A look at density of states near the Fermi level, outward shift of the neighbours and maximum shift of a host atom across point defects in crystals that contain mercury

Here are 10 point defects in crystals that contain mercury, and for each one we've got the density of states near the Fermi level, outward shift of the neighbours and maximum shift of a host atom, computed with r2SCAN using VASP.

| crystal | crystal structure | defect | DOS within 0.4 eV of the Fermi level (states/eV per atom) | mean outward shift of neighbours (Å) | max. shift of a host atom (Å) |
|---|---|---|---|---|---|
| HgPd | P4/mmm | Pd-on-Hg antisite, cell of 32 atoms | 0.3 | −0.03 | 0.12 |
| KHg2 | Imma | Hg vacancy, cell of 23 atoms | 0.4 | −0.02 | 0.08 |
| Mg2ZnHgO4 | P4/mmm | Zn-on-Mg antisite, cell of 32 atoms | 0.1 | 0.02 | 0.18 |
| BaHg | CsCl type | Hg vacancy, cell of 31 atoms | 0.8 | 0.04 | 0.04 |
| Mg5Hg3 | P6_3/mcm | Hg-on-Mg antisite (8-fold site), cell of 32 atoms | 0.3 | 0.06 | 0.10 |
| YHg | CsCl type | Y vacancy, cell of 31 atoms | 0.8 | 0.06 | 0.18 |
| Na2Li4HgPb | P4/mmm | Li-on-Hg antisite, cell of 32 atoms | 0.4 | 0.08 | 0.14 |
| LaTlHg2 | Heusler | La-on-Hg antisite, cell of 32 atoms | 0.5 | 0.14 | 0.22 |
| MgHg2N2 | P-3m1 | Hg vacancy, cell of 34 atoms | 0.4 | 0.18 | 0.19 |
| Ba2CuHgO4 | P4/mmm | Hg vacancy, cell of 31 atoms | 0.2 | 0.65 | 0.65 |

There's a general trend here: the larger the outward shift of the neighbours, the larger the maximum shift of a host atom, more or less. The Hg vacancy in BaHg and the Pd-on-Hg antisite in HgPd don't follow the trend. The outward shift of the neighbours of the Hg vacancy in BaHg is 0.04 Å, that of the Pd-on-Hg antisite in HgPd −0.03 Å, yet the Hg vacancy in BaHg has the smaller maximum shift of a host atom: 0.04 Å against 0.12 Å. The Hg vacancy in Ba2CuHgO4 has the largest outward shift of the neighbours here, 0.65 Å. At the other end is the Pd-on-Hg antisite in HgPd, with −0.03 Å.